Density, formation energy and mean nearest-neighbour distance for a set of crystals that contain tungsten

The table lists density, formation energy and mean nearest-neighbour distance for 6 crystals that contain tungsten, calculated with PBE in SIESTA 5.4.2. Mean atomic masses are derived from the formulas, not from the calculations.

```
crystal,density (g/cm³),formation energy (eV/atom),mean nearest-neighbour distance (Å),mean atomic mass (u)
WMo (P4/nmm),14.48,-0.01,2.75,139.9
TaRuWMo (F-43m),14.61,-0.10,2.75,140.5
TaWSi2Ge2 (Cm),10.33,-0.18,2.67,94.4
TaWSi4 (Cmmm),9.29,-0.37,2.66,79.5
TiW5N6 (C2/m),13.48,-0.41,2.07,87.6
Li4WO4 (I4/m),4.74,-1.98,1.93,30.6
```

The data show a tendency for mean nearest-neighbour distance to increase with formation energy: entries with a higher formation energy mostly have a larger mean nearest-neighbour distance.